## Computed change in volume per atom and distance to the site's neighbours of point defects in crystals that contain cobalt

This table holds the change in volume per atom and distance to the site's neighbours that I calculated for 7 point defects in crystals that contain cobalt. The calculations were done with SevenNet-0 in SevenNet.

```
crystal,crystal structure,defect,change in volume (%),mean distance to neighbours (Å)
CoSi,CsCl type,"In-doped, cell of 32 atoms",6.987,2.70
FeCo2Ni,P4/mmm,25% Zn,2.564,2.55
CoNiCu2,I-4m2,12.5% Fe,0.278,2.53
CoNi3Si4,Pm,"8.33% Al, +2% biaxial strain in the (100) plane",1.138,2.58
CoSn2,I4/mcm,"Ni-doped, cell of 24 atoms",0.269,2.75
Fe3Co2Ni,P4/mmm,"8.33% Cu, −3% biaxial strain in the (001) plane",1.625,2.50
Fe3CoNi2,P3m1,25% Pt,4.983,2.66
```

In this table, knowing the distance to the site's neighbours of a crystal tells me little about its change in volume per atom. Of all the crystals, In-doped CoSi has the largest change in volume per atom, at 6.987 %, and Ni-doped CoSn2 has the smallest, at 0.269 %.